**Effective hole mass, effective electron mass, density and minimum direct gap of crystals of space group I-4m2**

The table that follows gathers 14 crystals of space group I-4m2 together with their effective hole mass, effective electron mass, density and minimum direct gap. The values are not measured but calculated, with PBEsol as implemented in VASP 6.6.1.

\begin{tabular}{lrrrr}
\hline
crystal & hole mass (mₑ) & electron mass (mₑ) & density (g/cm³) & minimum direct gap (eV) \\
\hline
Y2AsPO8 & 3.46 & 0.643 & 4.557 & 4.217 \\
Al2H2C & 0.95 & 0.464 & 1.782 & 1.848 \\
La3Ti2N3O4 & 0.57 & 0.431 & 6.563 & 0.930 \\
MgCd4S5 & 0.37 & 0.150 & 4.330 & 1.346 \\
YAl2InN4 & 0.36 & 0.163 & 5.853 & 1.127 \\
KLiCdTe2 & 0.35 & 0.151 & 4.550 & 1.339 \\
Mg2ZnTe3 & 0.33 & 0.145 & 4.363 & 1.751 \\
Mg2HgTe2Se & 0.23 & 0.087 & 5.179 & 0.738 \\
BeCd2Te2Se & 0.21 & 0.108 & 5.629 & 0.945 \\
Zn5Te4Se & 0.19 & 0.085 & 5.680 & 1.089 \\
Al5In2As7 & 0.18 & 0.082 & 4.337 & 1.046 \\
Al2InAs3 & 0.16 & 0.070 & 4.436 & 0.985 \\
Cd5Te4Se & 0.14 & 0.049 & 5.801 & 0.526 \\
Al3Ga4SbAs6 & 0.13 & 0.059 & 4.669 & 0.671 \\
\hline
\end{tabular}

The effective hole mass ranges from 0.13 mₑ for Al3Ga4SbAs6 to 3.46 mₑ for Y2AsPO8. Looking down the table, I see that the crystals with a larger effective hole mass mostly show a larger effective electron mass too. Consider MgCd4S5 and YAl2InN4. The effective hole mass is 0.37 mₑ for MgCd4S5 and 0.36 mₑ for YAl2InN4, so MgCd4S5 has the larger effective hole mass. Its effective electron mass, however, is smaller: 0.150 mₑ, as against 0.163 mₑ.